## Results for films with (10-10) faces: mean nearest-neighbour distance and work function

This table holds mean nearest-neighbour distance and work function for 9 films with (10-10) faces. The values come from PBE calculations run in Quantum ESPRESSO 7.5.

```json
[
  {"crystal": "CoRh(10-10)", "crystal structure": "R-3m", "film": "4.6 Å", "mean nearest-neighbour distance (Å)": 2.4573, "work function (eV)": 4.74},
  {"crystal": "Nb3Mn3Bi2As4(10-10)", "crystal structure": "–", "film": "9 Å, Bi at the surface", "mean nearest-neighbour distance (Å)": 2.5622, "work function (eV)": 4.39},
  {"crystal": "ZrGe(10-10)", "crystal structure": "NiAs type", "film": "6.6 Å", "mean nearest-neighbour distance (Å)": 2.7212, "work function (eV)": 4.24},
  {"crystal": "Al2Si(10-10)", "crystal structure": "CdI2 type", "film": "17.2 Å", "mean nearest-neighbour distance (Å)": 2.7095, "work function (eV)": 4.18},
  {"crystal": "NiBi(10-10)", "crystal structure": "NiAs type", "film": "10.9 Å", "mean nearest-neighbour distance (Å)": 2.6392, "work function (eV)": 4.12},
  {"crystal": "Sc4In2AsN5(10-10)", "crystal structure": "–", "film": "11 Å, As at the surface", "mean nearest-neighbour distance (Å)": 2.2369, "work function (eV)": 4.04},
  {"crystal": "HfMoP(10-10)", "crystal structure": "P-62m", "film": "6.0 Å", "mean nearest-neighbour distance (Å)": 2.5590, "work function (eV)": 4.00},
  {"crystal": "Ti2CN(10-10)", "crystal structure": "R-3m", "film": "5.2 Å", "mean nearest-neighbour distance (Å)": 1.9535, "work function (eV)": 3.97},
  {"crystal": "LiAg(10-10)", "crystal structure": "NiAs type", "film": "10.2 Å", "mean nearest-neighbour distance (Å)": 2.7260, "work function (eV)": 3.38}
]
```

The work function ranges from 3.38 eV for LiAg(10-10) up to 4.74 eV for CoRh(10-10). We see no clear relation between the work function and the mean nearest-neighbour distance here. For HfMoP(10-10) and Ti2CN(10-10) the work function is almost the same, 4.00 eV and 3.97 eV, but the mean nearest-neighbour distances differ clearly, at 2.5590 Å and 1.9535 Å.